# Calculated volume per atom, density and formation energy of crystals of three elements

Listed below are 12 crystals of three elements and their volume per atom, density and formation energy, each computed in GPAW with PBEsol.

| crystal | structure | volume per atom (Å³) | density (g/cm³) | formation energy (eV/atom) |
|---|---|---|---|---|
| Cs4Si3S3 | Fmm2 | 34.222 | 3.455 | -0.553 |
| K4SnP2 | R-3m | 35.618 | 2.245 | -0.157 |
| Ti8Ge7C | F-43m | 21.378 | 4.386 | 0.366 |
| Co5CuPt2 | P3m1 | 12.065 | 12.875 | 0.055 |
| Ti2CuRu | P4mm | 14.074 | 7.679 | -0.196 |
| CuGeP2 | Ama2 | 18.516 | 4.442 | -0.053 |
| Cd2SeS | Pmn2_1 | 26.236 | 5.314 | -0.599 |
| Li5AgTe3 | P-62m | 24.814 | 3.906 | -0.647 |
| Co2NiGe6 | P-3m1 | 14.748 | 7.661 | -0.238 |
| Li2BrCl | P3m1 | 22.639 | 2.370 | -1.757 |
| Li3PtSn4 | P2/m | 21.319 | 6.725 | -0.285 |
| BSbO4 | I-4 | 13.139 | 4.141 | -1.678 |

The volumes per atom range from 12.065 Å³ for Co5CuPt2 to 35.618 Å³ for K4SnP2. In general, the density is lower where the volume per atom is larger. A counterexample is Li3PtSn4, whose volume per atom (21.319 Å³) is larger than that of BSbO4 (13.139 Å³) but whose density (6.725 g/cm³) is higher than the value for BSbO4 (4.141 g/cm³). A larger volume per atom is found for Li3PtSn4 than for BSbO4, yet Li3PtSn4 has the higher density. The cause is the mean atomic mass, which is 86.34 u for Li3PtSn4 and 32.76 u for BSbO4. A further exception is found for Cd2SeS and Ti8Ge7C: Cd2SeS has the larger volume per atom (26.236 Å³ against 21.378 Å³), yet its density is higher than that of Ti8Ge7C (5.314 g/cm³ against 4.386 g/cm³). Although Cd2SeS has the larger volume per atom, it is the denser of the two, because its atoms are heavier on average: 83.96 u against 56.46 u for Ti8Ge7C. For the subset of 3 crystals that contain copper, the average volume per atom amounts to 14.885 Å³, whereas the other crystals average 23.790 Å³.